The following table gathers the lattice parameter a, formation energy and effective electron mass of 7 crystals of space group R32. All values come from calculations with LDA, carried out in SIESTA.

```
crystal    a (Å)  formation energy (eV/atom)  electron mass (mₑ)
ZnSnO3     5.254                      −1.942               0.190
MgSnO3     5.248                      −2.389               0.252
AlInO3     5.177                      −2.620               0.269
ScInO3     5.379                      −2.950               0.349
YInO3      5.593                      −3.004               0.324
SrSc2B2O7  5.071                      −3.378               0.574
YAlO3      5.316                      −3.657               0.508
```

In the table, YInO3 has the largest lattice parameter a and SrSc2B2O7 the smallest, with values of 5.593 Å and 5.071 Å respectively. For these crystals, knowing the lattice parameter a tells us little about the formation energy, since the two are not clearly related here. Splitting the table into the 3 crystals that contain indium and those that do not, we find mean values of the lattice parameter a of 5.383 Å and 5.222 Å respectively.